### Computed values of Fermi velocity, density and lattice parameter c for crystals of the CdI2 type

This table records the Fermi velocity, density and lattice parameter c calculated for 8 crystals of the CdI2 type. The unnamed code was used with HSE06 throughout.

\begin{tabular}{lrrr}
\hline
crystal & mean Fermi velocity (×10⁵ m/s) & density (g/cm³) & c (Å) \\
\hline
Ti2N & 3.084 & 5.0 & 4.76 \\
Zr2N & 3.401 & 6.7 & 5.22 \\
AsTe2 & 9.648 & 6.7 & 5.45 \\
NiTe2 & 6.167 & 7.6 & 5.33 \\
Cu2Rh & 5.915 & 10.1 & 6.34 \\
Cu2Ru & 6.280 & 10.1 & 6.49 \\
Hf2C & 4.287 & 12.3 & 5.32 \\
Hf2N & 4.140 & 13.2 & 5.18 \\
\hline
\end{tabular}

The highest density in the table, 13.2 g/cm³, was found for Hf2N. The lowest, 5.0 g/cm³, was found for Ti2N. Within this table, no clear connection was found between the density of a crystal and its lattice parameter c. For Ti2N 5.0 g/cm³, Zr2N 6.7 g/cm³, Hf2N 13.2 g/cm³, where only one element moved down its group, the density increased step by step.